### Elastic constant C11, volume per atom and transverse speed of sound in crystals of space group P4/nmm

The table lists the elastic constant C11, volume per atom and transverse speed of sound of 15 crystals of space group P4/nmm, calculated with PET-OMAD-S in UPET.

```json
[
  {"crystal": "CsCdSb", "C11 (GPa)": 38, "volume per atom (Å³)": 35.264, "transverse speed of sound (km/s)": 1.411},
  {"crystal": "NaAlSi", "C11 (GPa)": 77, "volume per atom (Å³)": 20.545, "transverse speed of sound (km/s)": 3.202},
  {"crystal": "RbCdSb", "C11 (GPa)": 42, "volume per atom (Å³)": 33.006, "transverse speed of sound (km/s)": 1.460},
  {"crystal": "TiSiSe", "C11 (GPa)": 219, "volume per atom (Å³)": 15.716, "transverse speed of sound (km/s)": 3.791},
  {"crystal": "LaAuSb2", "C11 (GPa)": 112, "volume per atom (Å³)": 25.266, "transverse speed of sound (km/s)": 1.775},
  {"crystal": "WO3", "C11 (GPa)": 333, "volume per atom (Å³)": 13.912, "transverse speed of sound (km/s)": 3.700},
  {"crystal": "CsKS", "C11 (GPa)": 29, "volume per atom (Å³)": 34.590, "transverse speed of sound (km/s)": 1.492},
  {"crystal": "HfTaC2", "C11 (GPa)": 483, "volume per atom (Å³)": 11.521, "transverse speed of sound (km/s)": 3.497},
  {"crystal": "MoO3", "C11 (GPa)": 272, "volume per atom (Å³)": 14.075, "transverse speed of sound (km/s)": 3.972},
  {"crystal": "KMgSb", "C11 (GPa)": 51, "volume per atom (Å³)": 31.065, "transverse speed of sound (km/s)": 2.093},
  {"crystal": "TaSiGe", "C11 (GPa)": 233, "volume per atom (Å³)": 15.839, "transverse speed of sound (km/s)": 3.042},
  {"crystal": "NaLiS", "C11 (GPa)": 77, "volume per atom (Å³)": 17.250, "transverse speed of sound (km/s)": 3.580},
  {"crystal": "NaAgTe", "C11 (GPa)": 57, "volume per atom (Å³)": 24.897, "transverse speed of sound (km/s)": 1.435},
  {"crystal": "TiAg", "C11 (GPa)": 188, "volume per atom (Å³)": 16.512, "transverse speed of sound (km/s)": 2.033},
  {"crystal": "CaMgSi", "C11 (GPa)": 106, "volume per atom (Å³)": 22.709, "transverse speed of sound (km/s)": 4.093}
]
```

Where the volume per atom is larger, the transverse speed of sound is mostly lower. CaMgSi departs from this tendency: its volume per atom is larger than that of HfTaC2 (22.709 Å³ against 11.521 Å³), yet its transverse speed of sound is higher (4.093 km/s against 3.497 km/s). For the 4 crystals that contain antimony, the transverse speed of sound averages 1.685 km/s. The remaining crystals average 3.076 km/s. The transverse speed of sound ranges from 1.411 km/s for CsCdSb to 4.093 km/s for CaMgSi.